### Screening crystals that contain oxygen by band gap, effective hole mass and effective electron mass

This screening covered 8 crystals that contain oxygen. Their band gap, effective hole mass and effective electron mass were computed with vdW-DF in SIESTA 5.4.2 and are collected in the table. All calculations start from structures previously relaxed with PBE+D3(BJ). Keep in mind that the mean atomic mass is taken from the formula and is not an output of the calculations.

| crystal | structure | band gap (eV) | hole mass (mₑ) | mean atomic mass (u) | electron mass (mₑ) |
|---|---|---|---|---|---|
| YAlO3 | R3m | 2.2 | 2.1 | 33 | 0.3 |
| AlInO3 | R3m | 0.7 | 2.6 | 38 | 0.2 |
| CaMg2HgO4 | R3m | 1.5 | 1.4 | 44 | 0.4 |
| MgSn3O4 | Amm2 | 1.0 | 0.9 | 56 | 0.3 |
| MgSn5O6 | Cm | 0.9 | 0.9 | 59 | 0.3 |
| ZnSn5O6 | Pmm2 | 0.4 | 1.0 | 63 | 0.4 |
| ZnSn5O6 | Cm | 0.9 | 0.8 | 63 | 0.3 |
| CdSn5O6 | Cm | 0.5 | 1.2 | 67 | 0.4 |

Crystals with a larger band gap tend to have a lower mean atomic mass, though not without exceptions. Compare MgSn3O4 and AlInO3. The band gap of MgSn3O4 (1.0 eV) is larger than that of AlInO3 (0.7 eV), but the mean atomic mass of MgSn3O4 (56 u) is higher than that of AlInO3 (38 u). The 5 crystals that contain tin have a mean band gap of 0.7 eV, compared with 1.5 eV for the rest.